The following 16 films that contain silicon were calculated with PBE, using VASP. For each crystal the table shows the electron affinity and minimum direct gap. The crystal structures had been relaxed with PBEsol before these calculations.

| crystal | crystal structure | film | electron affinity (eV) | minimum direct gap (eV) |
|---|---|---|---|---|
| SiGeO4(100) | Pmn2_1 | 4.2 Å | 6.88 | 0.344 |
| Si3GeC2(100) | Imm2 | 9.4 Å | 4.70 | 0.564 |
| Si2Ge3Sn(010) | Imm2 | 12.1 Å, H-capped | 3.57 | 0.610 |
| Si3Sn(010) | Fmm2 | 14.4 Å, H-capped | 3.87 | 0.634 |
| SiGe4Sn(100) | Imm2 | 8.2 Å, H-capped | 3.69 | 0.762 |
| Si2Sn(101) | I4_1/amd | 8.0 Å, H-capped | 3.71 | 0.838 |
| SiGe3(11-20) | P3m1 | 11.9 Å, H-capped | 3.48 | 1.093 |
| SiGeSn2(11-20) | R3m | 8.6 Å, H-capped | 3.57 | 1.135 |
| SiGe2Sn(11-20) | R3m | 8.2 Å, H-capped | 3.50 | 1.160 |
| Si3Ge2Sn(11-20) | P3m1 | 8.1 Å, H-capped | 3.38 | 1.189 |
| Si2Ge(11-20) | P3m1 | 7.8 Å, H-capped | 3.42 | 1.227 |
| SiO2(110) | C222_1 | 13.1 Å | 4.72 | 1.734 |
| Si3Ge(11-20) | P3m1 | 7.7 Å, H-capped | 3.17 | 2.100 |
| SiC(11-20) | wurtzite | 10.8 Å, H-capped | 2.26 | 2.784 |
| Lu2Si2O7(110) | C2/m | 15.9 Å | 2.47 | 4.137 |
| ZrSiO4(001) | I4_1/a | 7.8 Å | 3.18 | 4.290 |

The electron affinity is largest for SiGeO4(100) (6.88 eV) and smallest for SiC(11-20) (2.26 eV). Crystals with a larger electron affinity mostly have a smaller minimum direct gap, though this is a tendency and not a strict rule. The trend does not hold for SiO2(110) and Si2Ge3Sn(010). The electron affinity is 4.72 eV for SiO2(110) and 3.57 eV for Si2Ge3Sn(010), while the minimum direct gap is 1.734 eV and 0.610 eV respectively, so the minimum direct gap of SiO2(110) is larger. Si3Ge(11-20) and ZrSiO4(001) have nearly the same electron affinity (3.17 eV and 3.18 eV) but clearly different minimum direct gaps: 2.100 eV and 4.290 eV.